## Mean nearest-neighbour distance, elastic constant C44 and elastic constant C12 of crystals of the Cu3Au type

Calculated values (PBEsol, VASP 6.6.1) of the mean nearest-neighbour distance, elastic constant C44 and elastic constant C12 for 10 crystals of the Cu3Au type follow.

| crystal | mean nearest-neighbour distance (Å) | C44 (GPa) | C12 (GPa) |
|---|---|---|---|
| CaCd3 | 3.22 | 27.62 | 37.66 |
| ZrCd3 | 3.07 | 58.82 | 79.33 |
| LuAl3 | 2.94 | 72.09 | 41.73 |
| Ti3Sn | 2.91 | 92.72 | 119.43 |
| ZrZn3 | 2.83 | 78.59 | 90.88 |
| LuPd3 | 2.83 | 89.42 | 128.02 |
| AlMo3 | 2.78 | 79.89 | 237.53 |
| LiPt3 | 2.71 | 125.84 | 167.59 |
| ZrNi3 | 2.61 | 76.43 | 148.00 |
| Ni3Sb | 2.60 | 76.83 | 150.25 |

Where the mean nearest-neighbour distance is larger, the elastic constant C12 is mostly lower. The tendency fails for AlMo3 and ZrNi3. Although AlMo3 has the larger mean nearest-neighbour distance (2.78 Å against 2.61 Å), its elastic constant C12 is higher (237.53 GPa against 148.00 GPa). Mean nearest-neighbour distance ranges from 2.60 Å for Ni3Sb to 3.22 Å for CaCd3.